The maximum atomic spin moment and band gap on the k-point mesh shown here for 11 crystals that contain sodium come from PBE+U calculations run in VASP 6.6.1. Gaps under 0.1 eV are given as zero. No calculation is involved in the mean atomic mass, which is taken from the formula.

| crystal | structure | max. spin moment of an atom (μB) | gap on the k-point mesh (eV) | mean atomic mass (u) |
|---|---|---|---|---|
| Na2GdAgI6 | R3 | 6.9 | 2.65 | 107.2 |
| Na3GdCl6 | R-3 | 6.8 | 5.12 | 43.9 |
| Na2Mn3O4 | C2/c | 4.5 | 0.62 | 30.5 |
| NaMn5O8 | Pmna | 4.5 | 0.00 | 30.4 |
| Na4Mn7CoO16 | P2/m | 4.0 | 0.50 | 28.3 |
| NaMnFeO4 | Imma | 4.3 | 1.02 | 28.3 |
| NaCr3O6 | Cc | 2.9 | 0.88 | 27.5 |
| Na3Fe2O4 | Cmcm | 3.7 | 0.55 | 27.2 |
| Na2VFeF7 | Ima2 | 3.8 | 1.94 | 26.0 |
| NaCrOF3 | P2_1 | 2.3 | 0.80 | 24.7 |
| Na2LiCrO3 | P4_2/mnm | 2.9 | 1.61 | 21.8 |

Of all entries, Na2GdAgI6 has the largest maximum atomic spin moment, at 6.9 μB, and NaCrOF3 the smallest, at 2.3 μB. The table shows a tendency for a higher mean atomic mass to go along with a larger maximum atomic spin moment. Not every pair follows this. For NaCr3O6, the mean atomic mass is higher than for Na2VFeF7 (27.5 u against 26.0 u), but the maximum atomic spin moment is smaller (2.9 μB against 3.8 μB).